The following table contains calculated band gaps for 10 crystals that contain oxygen. The calculations used RPBE as implemented in SIESTA. Structural relaxation preceded these calculations and was performed with PBEsol. The mean atomic mass is not a result of the calculations. It follows from the chemical formula.

| crystal | structure | mean atomic mass (u) | band gap (eV) |
|---|---|---|---|
| La2TiNiO6 | P4/mmm | 48.04 | 0.000 |
| WMoO6 | P4/n | 46.97 | 0.806 |
| BaSrTiSnO6 | F-43m | 48.75 | 3.114 |
| TaV2WO8 | Cmm2 | 49.56 | 0.000 |
| BaSrZrHfO6 | P4/mmm | 59.07 | 3.343 |
| SrRuO3 | cubic perovskite | 47.34 | 0.000 |
| TaNbO5 | Pm | 50.55 | 1.719 |
| Cu3AgO2 | R-3m | 55.08 | 0.718 |
| BaSrHf2O6 | P4/mmm | 67.79 | 3.709 |
| LiV2O4 | spinel | 24.69 | 0.000 |

Crystals with a larger band gap generally have a higher mean atomic mass as well. WMoO6 departs from this tendency: its band gap is larger than that of TaV2WO8 (0.806 eV against 0.000 eV), yet its mean atomic mass is lower (46.97 u against 49.56 u). BaSrTiSnO6 and Cu3AgO2 also run counter to the tendency. Although BaSrTiSnO6 has the larger band gap, at 3.114 eV compared with 0.718 eV, its mean atomic mass of 48.75 u is lower than the 55.08 u of Cu3AgO2. Among the crystals, the 3 that contain barium average 3.389 eV in band gap, against 0.463 eV for the remainder.